Calculated with PBEsol in the unnamed plane-wave code, the elastic constant C44, formation energy, refractive index and birefringence of 6 crystals that contain iodine are collected in the table below.

| crystal | structure | C44 (GPa) | formation energy (eV/atom) | long-wavelength refractive index | birefringence, extraordinary less ordinary index |
|---|---|---|---|---|---|
| K3I2Cl | P-3m1 | 11.0 | -1.7378 | 1.68 | -0.01 |
| ScI3O9 | P6_3 | 20.7 | -1.0763 | 2.08 | -0.15 |
| Cs2HfI6 | Fm-3m | 7.8 | -1.4684 | 2.12 | 0.00 |
| Na6CdI8 | Fm-3m | 6.3 | -1.2872 | 1.91 | 0.00 |
| K4I3Cl | Im-3m | 4.6 | -1.6428 | 1.79 | 0.00 |
| CsBaI3 | cubic perovskite | 1.5 | -1.8113 | 1.76 | 0.00 |

Of all entries, ScI3O9 reaches the highest formation energy (-1.0763 eV/atom) and CsBaI3 the lowest (-1.8113 eV/atom). Crystals with a higher formation energy mostly have a higher refractive index as well. K3I2Cl and CsBaI3 run against this tendency: K3I2Cl has the higher formation energy (-1.7378 eV/atom against -1.8113 eV/atom), yet its refractive index is lower, 1.68 against 1.76.